We calculated the minimum optical phonon frequency, volume per atom, maximum zone-centre phonon frequency without LO shift and formation energy of 12 crystals that contain barium with SevenNet-l3i5. The calculations were run in SevenNet. The results are in the table.

| crystal | min. optical phonon at Γ (cm⁻¹) | volume per atom (Å³) | max. phonon at Γ, no LO shift (cm⁻¹) | formation energy (eV/atom) |
|---|---|---|---|---|
| Ba2TiSnSe6 (P4/mmm) | −134.62 | 28.833 | 233.07 | −1.15 |
| BaCaSn2O6 (Pmm2) | −124.25 | 14.157 | 714.94 | −2.13 |
| Ba2YAg3O6 (P4/mmm) | −82.29 | 17.669 | 659.65 | −1.57 |
| BaSr2Zr3O9 (P4/mmm) | −71.21 | 14.991 | 751.99 | −3.20 |
| Ba3EuSi8 (Cmmm) | −54.92 | 24.540 | 343.88 | −0.35 |
| BaCaAs (I4/mmm) | −40.78 | 33.414 | 215.65 | −0.79 |
| BaLaPd4As4 (C2/m) | 19.66 | 20.978 | 197.31 | −0.85 |
| BaNb2PbO6 (P4/mmm) | 23.23 | 14.145 | 534.82 | −2.34 |
| BaMgSeO (Pm) | 26.94 | 24.158 | 555.33 | −1.99 |
| Ba2ZrHfO6 (Fm-3m) | 46.51 | 15.129 | 786.97 | −3.31 |
| BaHgS2 (R-3m) | 49.65 | 39.932 | 336.72 | −1.13 |
| Ba3ZrSnPbO9 (Amm2) | 67.32 | 15.516 | 699.28 | −2.37 |

The volume per atom is largest for BaHgS2, at 39.932 Å³. It is smallest for BaNb2PbO6, at 14.145 Å³. There is a trend in the table. Crystals with a larger volume per atom tend to have a higher formation energy. Compare Ba2ZrHfO6 with BaNb2PbO6. The volume per atom is larger for Ba2ZrHfO6 (15.129 Å³) than for BaNb2PbO6 (14.145 Å³). But the formation energy of Ba2ZrHfO6 (−3.31 eV/atom) is lower than that of BaNb2PbO6 (−2.34 eV/atom). A negative value in this table marks an imaginary phonon frequency. If one appears, the structure is not stable in this form.